Values of effective electron mass and effective hole mass for 16 crystals of four elements follow. They were calculated with PBE+D3 in GPAW.

| crystal | electron mass (mₑ) | hole mass (mₑ) |
|---|---|---|
| AlGa2InAs4 (Pm) | 0.032 | 0.077 |
| Zn2CdHgS4 (P3m1) | 0.116 | 0.355 |
| GaInSeS (R3m) | 0.121 | 0.247 |
| AlGaIn2S6 (R3) | 0.105 | 0.667 |
| MgZnPI (P3m1) | 0.195 | 0.523 |
| Zn4Te2SeS (P-42m) | 0.109 | 0.220 |
| AlGa2InAs4 (P-4m2) | 0.027 | 0.068 |
| AlGa2In2P5 (Cm) | 0.104 | 0.217 |
| BaLiGaP2 (I-4m2) | 0.316 | 0.265 |
| MgZnAsI (P3m1) | 0.165 | 0.385 |
| CsKMg2F6 (Fm-3m) | 0.477 | 1.254 |
| Be2CdHgS4 (P3m1) | 0.194 | 0.571 |
| BaSrCl2F2 (Imma) | 0.576 | 1.467 |
| Zn3CdSe2S2 (P3m1) | 0.118 | 0.353 |
| Zn3CdTe2Se2 (Cmm2) | 0.081 | 0.189 |
| Ca2CdHgS4 (P3m1) | 0.162 | 0.390 |

Crystals with a larger effective hole mass mostly have a larger effective electron mass. The trend does not hold for AlGaIn2S6 and BaLiGaP2. AlGaIn2S6 has the larger effective hole mass, 0.667 mₑ against 0.265 mₑ, but its effective electron mass is smaller, 0.105 mₑ against 0.316 mₑ. Of all entries, BaSrCl2F2 has the largest effective hole mass and AlGa2InAs4 (P-4m2) the smallest effective hole mass, at 1.467 mₑ and 0.068 mₑ.

Some of these crystals exist only on paper, and calculations of this kind do not show which can be made.